**Table of volumes per atom for crystals that contain aluminium**

This table holds calculated volumes per atom for 18 crystals that contain aluminium. The method is PBE+U, and the program is VASP 6.6.1. Unlike the other columns, the mean atomic mass is taken from the formula alone.

| crystal | structure | mean atomic mass (u) | volume per atom (Å³) |
|---|---|---|---|
| LiMnAlO4 | Pnma | 21.8 | 9.60 |
| NaVAlO4 | Imma | 23.6 | 11.01 |
| KAl8Co3O17 | R3m | 24.3 | 10.91 |
| CaAl3NiO7 | Cmme | 24.3 | 12.58 |
| K2AlNiF7 | Imma | 27.0 | 13.97 |
| AlFe2O4 | spinel | 29.0 | 10.37 |
| CsMnAlF6 | Imma | 36.5 | 15.92 |
| Cs2V2Al2O9 | P-1 | 37.7 | 19.37 |
| Ba2MnAlF9 | P2_1 | 40.6 | 15.26 |
| VAl7Bi4O18 | P2 | 45.5 | 12.63 |
| Pm4GdAl15 | R-3m | 57.1 | 20.33 |
| EuAl2Bi2O7 | R32 | 61.3 | 17.26 |
| Eu2Zn2Al9Ir | Cmcm | 62.1 | 18.54 |
| Eu2Al3Co14 | R-3m | 63.7 | 13.45 |
| GdAl3Pd | Cmmm | 68.9 | 20.37 |
| MnAlTl2O4 | Imma | 69.3 | 13.40 |
| Gd3Al2Co6 | Im-3m | 79.9 | 16.29 |
| PrGdAl4Ir2 | Immm | 98.8 | 20.63 |

The volume per atom ranges from 9.60 Å³ for LiMnAlO4 up to 20.63 Å³ for PrGdAl4Ir2. Crystals with a larger volume per atom mostly have a higher mean atomic mass too. Compare Cs2V2Al2O9 and MnAlTl2O4. The volume per atom of Cs2V2Al2O9 is larger, 19.37 Å³ against 13.40 Å³, but its mean atomic mass is lower: 37.7 u against 69.3 u. Averaged over the 4 crystals that contain gadolinium, the volume per atom is 19.41 Å³. Over the remaining ones it is 13.88 Å³. Some of these crystals exist only on paper, and calculations like these do not tell whether all of them can be made.